Calculated maximum atomic spin moment and gap between filled and empty levels for point defects in crystals that contain yttrium

Logged here are 7 point defects in crystals that contain yttrium with their maximum atomic spin moment and gap between filled and empty levels, computed at the LAK level using VASP 6.6.1. The crystal structures had been relaxed beforehand with r2SCAN.

```
crystal    crystal structure                                            defect  max. spin moment of an atom (μB)  gap between filled and empty levels (eV)
LaYAl2O6                Imm2                       Y vacancy, cell of 39 atoms                             0.419                                     0.000
YNbO4                   C2/c                Y-on-Nb antisite, cell of 24 atoms                             0.529                                     0.728
Y3InN4                  R-3m                        Cd-doped, cell of 32 atoms                             0.106                                     0.000
Y3ScO6                    R3                        Ba-doped, cell of 30 atoms                             0.206                                     0.022
Y3Sc2AlN6               P3m1                                           5.56% C                             0.301                                     0.000
Y2TaNbO8                  C2  Nb-on-Y antisite (site 2 of 2), cell of 24 atoms                             1.650                                     0.549
Y2O3                   P-3m1                                           5.56% N                             0.578                                     1.321
```

Gap between filled and empty levels and maximum atomic spin moment broadly go together here: a larger gap between filled and empty levels usually comes with a larger maximum atomic spin moment. Ba-doped Y3ScO6 goes against this: its gap between filled and empty levels is larger than that of the Y vacancy in LaYAl2O6 (0.022 eV against 0.000 eV), yet its maximum atomic spin moment is smaller (0.206 μB against 0.419 μB).